### Computed density of states near the Fermi level, mean nearest-neighbour distance and density for crystals that contain nitrogen

Calculations with r2SCAN+D3(BJ)-ATM in the unnamed plane-wave code gave the density of states near the Fermi level, mean nearest-neighbour distance and density listed here for 9 crystals that contain nitrogen. The mean atomic mass needed no calculation beyond the formula.

\begin{tabular}{lrrrrr}
\hline
crystal & structure & DOS within 0.2 eV of the Fermi level (states/eV per atom) & mean nearest-neighbour distance (Å) & mean atomic mass (u) & density (g/cm³) \\
\hline
Sc2N & I4\_1/amd & 0.926 & 2.23 & 35 & 3.64 \\
NbMo3N4 & P4/mmm & 0.673 & 2.15 & 55 & 8.89 \\
MoN & P6\_3/mmc & 0.359 & 2.15 & 55 & 9.19 \\
HfTiCN & P3m1 & 0.475 & 2.23 & 63 & 9.27 \\
HfTiN2 & Pmmn & 0.320 & 2.17 & 64 & 10.04 \\
HfMoCN & P3m1 & 0.357 & 2.21 & 75 & 11.25 \\
W2N3 & P6\_3/mmc & 0.356 & 2.05 & 82 & 12.09 \\
Hf3MoN4 & Cmmm & 0.220 & 2.21 & 86 & 12.73 \\
TaW2CN2 & Cm & 0.301 & 2.18 & 98 & 15.68 \\
\hline
\end{tabular}

On the whole, the density of states near the Fermi level fell as the density rose, though not in every case. HfTiCN and MoN went against this. HfTiCN had the higher density, 9.27 g/cm³ against 9.19 g/cm³, but its density of states near the Fermi level, 0.475 states/eV per atom, was higher than the 0.359 states/eV per atom of MoN. For density of states near the Fermi level, the extremes were Sc2N at 0.926 states/eV per atom and Hf3MoN4 at 0.220 states/eV per atom.